**Calculated effective electron mass and formation energy of crystals that contain tellurium**

This table gives calculated effective electron mass and formation energy for 9 crystals that contain tellurium. The calculations used SCAN+rVV10 and were run in VASP 6.6.1. Unlike the other columns, the mean atomic mass needs no calculation. The formula gives it.

| crystal | structure | mean atomic mass (u) | electron mass (mₑ) | formation energy (eV/atom) |
|---|---|---|---|---|
| InGeTe3 | P-31m | 114.0 | 0.15 | -0.1985 |
| Al3CuAs2Te2 | P-4m2 | 68.7 | 0.38 | -0.4551 |
| AlGaTe5 | I-4 | 105.0 | 0.43 | -0.2878 |
| Sb2Te2Se3 | C2/m | 105.1 | 0.17 | -0.0185 |
| Mg4Te3S | Cm | 64.0 | 0.28 | -1.1097 |
| SrMnTeO6 | P312 | 40.7 | 1.00 | -2.1713 |
| LiIn3Sb2Te2 | P-4m2 | 106.3 | 0.05 | -0.4141 |
| Bi4Te4SO | P2/m | 139.4 | 0.06 | -0.2586 |
| Al3CuP2Te2 | P-4m2 | 57.7 | 0.40 | -0.5126 |

- By effective electron mass, SrMnTeO6 comes out on top with 1.00 mₑ and LiIn3Sb2Te2 at the bottom with 0.05 mₑ.
- Crystals with a higher mean atomic mass tend to have a smaller effective electron mass.
- AlGaTe5 and Mg4Te3S are an exception. AlGaTe5 has a higher mean atomic mass than Mg4Te3S (105.0 u and 64.0 u), but a larger effective electron mass (0.43 mₑ and 0.28 mₑ).